### Table of crystals of space group R3m with computed densities of states near the Fermi level

For 7 crystals of space group R3m, we calculated densities of states near the Fermi level with PBE as implemented in SIESTA 5.4.2, and the results are collected below. The structures used here had already been relaxed with PBEsol. The mean atomic mass simply comes from the formula and is not an output of the calculations.

| crystal | DOS within 0.2 eV of the Fermi level (states/eV per atom) | mean atomic mass (u) |
|---|---|---|
| In2AgSn | 0.42 | 114.05 |
| ZnPtAs2 | 0.49 | 102.58 |
| Rb2WI3Cl3 | 1.15 | 93.54 |
| TaMoCN | 0.35 | 75.73 |
| Al2Ga2PdGe | 0.30 | 62.08 |
| Si4Ge5Sn | 0.05 | 59.42 |
| Li2AlCuAs2 | 0.05 | 42.38 |

There is a clear tendency in the table for a higher density of states near the Fermi level to come with a higher mean atomic mass. The tendency does not hold for Rb2WI3Cl3 compared with In2AgSn. Although the density of states near the Fermi level of Rb2WI3Cl3 is higher, at 1.15 states/eV per atom against 0.42 states/eV per atom, its mean atomic mass of 93.54 u is lower than the 114.05 u of In2AgSn.